Set out below are the volume per atom and entropy at 298 K of 12 crystals that contain copper. Every value was calculated with UPET, using PET-OMAD-S.

| crystal | structure | volume per atom (Å³) | entropy at 298 K (J/(K·mol of atoms)) |
|---|---|---|---|
| Cu2Sb | P4/nmm | 15.77 | 40.1 |
| CuSe2 | Pa-3 | 18.35 | 39.3 |
| ScGaCu2 | Heusler | 14.18 | 36.2 |
| CuS2 | Pa-3 | 15.48 | 29.6 |
| Cu2HgSiTe4 | I-42m | 27.51 | 42.9 |
| AlGa2Cu3O6 | C2/m | 10.58 | 20.0 |
| Cu3Au | Cu3Au type | 12.78 | 36.3 |
| Cu3PSe4 | P-43m | 20.02 | 35.7 |
| ScCu2Si2 | I4/mmm | 14.27 | 27.0 |
| CaCu5 | P6/mmm | 14.48 | 34.3 |
| CuI | wurtzite | 26.42 | 44.8 |
| Al2InCu3O6 | C2/m | 11.06 | 19.5 |

No crystal in the table exceeds Cu2HgSiTe4 in volume per atom (27.51 Å³), and none falls below AlGa2Cu3O6 (10.58 Å³). There is a general tendency for the volume per atom to be larger in those crystals whose entropy at 298 K is higher. Compare Cu3Au with CuS2: the entropy at 298 K is higher for Cu3Au (36.3 J/(K·mol of atoms), against 29.6 J/(K·mol of atoms)), whereas the volume per atom is smaller (12.78 Å³, against 15.48 Å³). A similar departure is seen for Cu2Sb relative to Cu3PSe4: with an entropy at 298 K of 40.1 J/(K·mol of atoms) against 35.7 J/(K·mol of atoms), Cu2Sb has the higher value, and yet its volume per atom is smaller, 15.77 Å³ compared with 20.02 Å³ for Cu3PSe4. A similar entropy at 298 K does not guarantee a similar volume per atom: Cu3Au (36.3 J/(K·mol of atoms)) and Cu3PSe4 (35.7 J/(K·mol of atoms)) have volumes per atom of 12.78 Å³ and 20.02 Å³ respectively.